## Table of density of states near the Fermi level, change in volume per atom and distance to the site's neighbours for point defects in crystals that contain caesium

PBEsol calculations in GPAW gave the density of states near the Fermi level, change in volume per atom and distance to the site's neighbours listed here for 6 point defects in crystals that contain caesium.

\begin{tabular}{lrrrrr}
\hline
crystal & crystal structure & defect & DOS within 0.4 eV of the Fermi level (states/eV per atom) & change in volume (\%) & mean distance to neighbours (Å) \\
\hline
CsRb3 & Fm-3m & K-doped, cell of 32 atoms & 0.94 & -1.1 & 4.7458 \\
Cs2TiPCl & P-6m2 & Se-doped, cell of 35 atoms & 0.58 & 0.9 & 2.5730 \\
Cs2CoF6 & Fm-3m & Al-doped, cell of 36 atoms & 0.59 & 0.9 & 1.8358 \\
Cs2GeCS & P-6m2 & Sb-doped, cell of 35 atoms & 0.44 & 3.0 & 2.4518 \\
CsFe2SiAs & I4mm & Ba-doped, cell of 25 atoms & 0.81 & -2.4 & 3.5712 \\
CsCoCl3 & P6\_3/mmc & Ag-doped, cell of 30 atoms & 0.65 & 2.6 & 2.6539 \\
\hline
\end{tabular}

At 3.0 %, the change in volume per atom of Sb-doped Cs2GeCS is the largest in the table. At -2.4 %, that of Ba-doped CsFe2SiAs is the smallest. On the whole, the density of states near the Fermi level is lower where the change in volume per atom is larger. One exception is Ag-doped CsCoCl3 compared with Se-doped Cs2TiPCl: a larger change in volume per atom (2.6 % against 0.9 %), but a higher density of states near the Fermi level (0.65 states/eV per atom against 0.58 states/eV per atom).